All values in the table were calculated with PBEsol in VASP and give the defect formation energy and density of states near the Fermi level of 9 point defects in crystals that contain lanthanum.

| crystal | crystal structure | defect | defect formation energy (eV) | DOS within 0.4 eV of the Fermi level (states/eV per atom) |
|---|---|---|---|---|
| LaLu2Ga4In5 | Pmm2 | In vacancy (site 2 of 5), cell of 23 atoms | 0.967 | 0.452 |
| LaSn3 | Cu3Au type | La interstitial, cell of 33 atoms | 0.474 | 0.526 |
| La3Al11 | Immm | La vacancy (site 2 of 2), cell of 27 atoms | 3.454 | 0.369 |
| La2ZnPd2Sn | Pc | La-on-Zn antisite, cell of 24 atoms | 0.631 | 0.687 |
| LaTlHg2 | Heusler | Tl-on-La antisite, cell of 32 atoms | 1.778 | 0.428 |
| LaIr3 | R-3m | C interstitial, cell of 37 atoms | 2.004 | 0.836 |
| LaYSi | I4/mmm | Y vacancy, cell of 29 atoms | 0.444 | 0.990 |
| LaScSb | I4/mmm | Sc-on-La antisite, cell of 30 atoms | 0.739 | 1.358 |
| LaOs4As12 | Im-3 | Os vacancy, cell of 33 atoms | 2.551 | 0.196 |

- Among these crystals, the La vacancy in La3Al11 has the highest defect formation energy, at 3.454 eV, and the Y vacancy in LaYSi the lowest defect formation energy, at 0.444 eV.
- Where the defect formation energy is higher, the density of states near the Fermi level is mostly lower.
- Compared with the In vacancy in LaLu2Ga4In5, the C interstitial in LaIr3 has the higher defect formation energy (2.004 eV against 0.967 eV), yet its density of states near the Fermi level is higher, at 0.836 states/eV per atom against 0.452 states/eV per atom.
- The same holds for the Sc-on-La antisite in LaScSb and the La interstitial in LaSn3: although the defect formation energy of the Sc-on-La antisite in LaScSb (0.739 eV) is higher than that of the La interstitial in LaSn3 (0.474 eV), the density of states near the Fermi level of the Sc-on-La antisite in LaScSb (1.358 states/eV per atom) is higher than that of the La interstitial in LaSn3 (0.526 states/eV per atom).

Energies are reported for neutral defects, taking the pure elements as the source and sink of atoms.